For this report I calculated the band gap, density and formation energy of 9 crystals of space group Fdd2 that contain oxygen, using PBEsol in VASP, and the results are gathered in the table below.

```
crystal   band gap (eV)  density (g/cm³)  formation energy (eV/atom)
Sc2O3              2.56             4.17                     -3.5226
P2O5               5.39             2.61                     -2.0516
Ta2Te2O9           2.75             7.03                     -2.0100
Nb2Te2O9           2.81             5.36                     -1.9528
V2Te2O9            2.09             4.99                     -1.7759
Mn3O4              0.68             5.04                     -1.6497
In2O3              0.56             7.52                     -1.5467
Bi2O3              1.58             9.41                     -1.2098
As2O5              2.15             3.52                     -1.0016
```

Broadly speaking, the band gap falls as the formation energy rises, though there are some exceptions. As2O5 goes against this. Its formation energy is higher than that of Mn3O4 (-1.0016 eV/atom against -1.6497 eV/atom), yet its band gap is larger (2.15 eV against 0.68 eV).